This table covers 12 films with (110) faces. For each it gives electron affinity and minimum direct gap, as calculated with PBE+D3(BJ) using Quantum ESPRESSO. The crystal structures used here were relaxed beforehand with PBEsol.

```
crystal       crystal structure                     film  electron affinity (eV)  minimum direct gap (eV)
BAs(110)            zinc blende                   13.5 Å                   4.770                     1.55
AgCl(110)                     –  10 Å, Ag at the surface                   4.522                     1.00
CdSe(110)           zinc blende                    8.6 Å                   4.260                     1.40
AlCuTe2(110)              I-42d                    8.5 Å                   4.126                     1.18
InAs(110)                     –   9 Å, As at the surface                   4.019                     0.86
AlCuSe2(110)              I-42d                    7.9 Å                   3.961                     1.61
CdTe(110)           zinc blende                   11.4 Å                   3.817                     1.36
In2SbAs(110)                  –   9 Å, Sb at the surface                   3.785                     0.64
SrCaSbI(110)             P4/mmm                   16.5 Å                   3.166                     0.25
BaS(110)              rock salt                    6.7 Å                   2.266                     1.19
CsI(110)              rock salt                    8.1 Å                   1.681                     3.30
RbH(110)              rock salt                    8.4 Å                   0.927                     2.62
```

BAs(110) has the largest electron affinity in the table, 4.770 eV. RbH(110) has the smallest electron affinity, 0.927 eV. Knowing the minimum direct gap of a crystal here says little about its electron affinity. The minimum direct gap of AlCuTe2(110) (1.18 eV) is close to that of BaS(110) (1.19 eV). The electron affinity, though, is 4.126 eV for AlCuTe2(110) and 2.266 eV for BaS(110).